The table lists the work function, band gap and surface energy of 8 films that contain indium. All values were calculated with LDA in SIESTA 5.4.2.

```
crystal        crystal structure    film  work function (eV)  band gap (eV)  surface energy (J/m²)
InAu3(100)                  Pmmn   9.4 Å               5.193            0.0                    1.2
InAg3(111)            Cu3Au type   9.6 Å               4.672            0.0                    1.1
InSb(100)                  I-4m2  11.6 Å               4.485            0.0                    0.6
InAgAu(11-20)                R3m   6.2 Å               4.451            0.0                    1.0
InBi(100)                 P4/nmm  14.7 Å               4.183            0.0                    0.6
InAg(11-20)              WC type   9.5 Å               4.123            0.0                    0.7
ScInN2(110)               P4/mmm   6.9 Å               4.031            0.0                    1.3
Li2InPd(110)               F-43m   8.9 Å               3.890            0.0                    1.2
```

Knowing the work function of a crystal here does not help predict its surface energy. A similar work function does not mean a similar surface energy. InSb(100) and InAgAu(11-20) have 4.485 eV and 4.451 eV, but 0.6 J/m² and 1.0 J/m².